Arsenic-doped crystals: calculated distance to the site's neighbours and change in volume per atom

Calculations with MACE-MPA-0+D3(BJ) in MACE 0.3.16 have given us the distance to the site's neighbours and change in volume per atom of 16 arsenic-doped crystals, which are set out in the table below.

| crystal | crystal structure | defect | mean distance to neighbours (Å) | change in volume (%) |
|---|---|---|---|---|
| BiI | C2/m | As-doped, cell of 24 atoms | 2.8013 | −1.44 |
| ZrTiS4 | P-3m1 | As-doped, cell of 24 atoms | 2.7460 | −1.09 |
| TiSn2SeS5 | P3m1 | As-doped, cell of 36 atoms | 2.6549 | −1.00 |
| WMoSe2S2 | P3m1 | As-doped, cell of 24 atoms | 2.5406 | −0.51 |
| Mo4Se7S | P3m1 | As-doped, cell of 36 atoms | 2.5395 | −0.40 |
| W4Se5S3 | P3m1 | As-doped, cell of 36 atoms | 2.5445 | −0.33 |
| PtSnS4 | C2/m | As-doped, cell of 36 atoms | 2.5665 | −0.29 |
| Al4CdP4Se | R3m | As-doped, cell of 40 atoms | 2.5117 | −0.03 |
| AlSb | zinc blende | As-doped, cell of 54 atoms | 2.7323 | 0.16 |
| WMo3Se3S5 | Pm | As-doped, cell of 24 atoms | 2.5423 | 0.55 |
| NbAlO4 | C2/m | As-doped, cell of 48 atoms | 2.4659 | 0.80 |
| In3SbP2 | P3m1 | As-doped, cell of 24 atoms | 2.6675 | 0.82 |
| ZnS | R3m | As-doped, cell of 24 atoms | 2.3601 | 1.09 |
| Li8S3O | Pm-3m | As-doped, cell of 48 atoms | 2.5055 | 3.55 |
| GaAlN2 | Pmn2_1 | As-doped, cell of 32 atoms | 2.2758 | 5.02 |
| SnO2 | Pbcn | As-doped, cell of 24 atoms | 2.4106 | 7.41 |

On the whole, crystals with a larger distance to the site's neighbours tend to have a smaller change in volume per atom, although the trend is not without exceptions. Against this trend, As-doped In3SbP2 combines a larger distance to the site's neighbours than As-doped Mo4Se7S (2.6675 Å versus 2.5395 Å) with a change in volume per atom that is larger (0.82 % versus −0.40 %).